## Data memo: Fermi velocity and volume per atom of crystals of the CsCl type

Below are calculated values of Fermi velocity and volume per atom for 11 crystals of the CsCl type. All calculations used r2SCAN in VASP.

| crystal | mean Fermi velocity (×10⁵ m/s) | volume per atom (Å³) |
|---|---|---|
| BePd | 6.3 | 11.2 |
| NiPt | 3.2 | 12.9 |
| CoPt | 4.4 | 13.8 |
| VMo | 6.6 | 14.3 |
| TiTc | 6.1 | 14.8 |
| IrMo | 4.2 | 15.3 |
| TaPd | 4.0 | 16.6 |
| InCu | 10.9 | 17.0 |
| LuMg | 4.5 | 25.7 |
| YCd | 4.3 | 26.1 |
| CsK | 4.8 | 98.1 |

The extremes of volume per atom are 98.1 Å³ for CsK and 11.2 Å³ for BePd. The data give no clear link between the Fermi velocity and the volume per atom.